For 8 crystals of space group I-4, the following table gives the band gap, density and volume per atom. These values come from calculations with PBEsol, carried out in GPAW. The mean atomic mass given in the table is not a result of the calculations but follows directly from the chemical formula.

| crystal | band gap (eV) | density (g/cm³) | mean atomic mass (u) | volume per atom (Å³) |
|---|---|---|---|---|
| CdHgSnTe4 | 0.15 | 6.65 | 134.59 | 33.601 |
| ZnCu2GeTe4 | 0.00 | 6.07 | 96.94 | 26.538 |
| NiCu2PbS4 | 0.00 | 5.65 | 65.15 | 19.162 |
| GaTlCu2S4 | 0.00 | 5.46 | 66.18 | 20.137 |
| MgAg2SnSe4 | 0.19 | 5.25 | 84.33 | 26.692 |
| Ga4SbAs5 | 0.00 | 5.15 | 77.53 | 25.012 |
| SnPbS4 | 0.84 | 4.59 | 75.69 | 27.362 |
| MgCdCl4 | 3.98 | 2.64 | 46.42 | 29.157 |

- Of all the crystals in the table, CdHgSnTe4 has the largest volume per atom, at 33.601 Å³, whereas NiCu2PbS4 has the smallest volume per atom, at 19.162 Å³.
- If we order the crystals by band gap, we see that those with a larger band gap mostly also have a larger volume per atom, though not in every case.
- A counterexample is provided by SnPbS4, whose band gap of 0.84 eV is larger than the 0.15 eV of CdHgSnTe4, while its volume per atom (27.362 Å³) is nevertheless smaller than the 33.601 Å³ of CdHgSnTe4.
- A mean volume per atom of 21.946 Å³ is found for the 3 crystals that contain copper, against 28.365 Å³ for all the rest.

Calculations of this kind do not show whether all of these crystals can actually be made, and some of them exist only on paper.